## Table of band gaps for crystals of space group P6_222

We calculated the band gaps of 7 crystals of space group P6_222 with HSE06@PBE, using GPAW, and the results are given below. Structural relaxation had been done separately, with PBEsol. The mean atomic mass was not a calculated result but followed from the formula.

<table>
<tr><th>crystal</th><th>mean atomic mass (u)</th><th>band gap (eV)</th></tr>
<tr><td>CO2</td><td>15</td><td>8.638</td></tr>
<tr><td>CaSO4</td><td>23</td><td>7.698</td></tr>
<tr><td>SiO2</td><td>20</td><td>7.458</td></tr>
<tr><td>LuPO4</td><td>45</td><td>7.194</td></tr>
<tr><td>CaSeO4</td><td>31</td><td>5.917</td></tr>
<tr><td>GeS2</td><td>46</td><td>1.956</td></tr>
<tr><td>ZnTe</td><td>96</td><td>1.280</td></tr>
</table>

Crystals with a higher mean atomic mass mostly had a smaller band gap. CaSO4 and SiO2 went against this. CaSO4 had the higher mean atomic mass, 23 u against 20 u, but its band gap, 7.698 eV, was larger than the 7.458 eV of SiO2.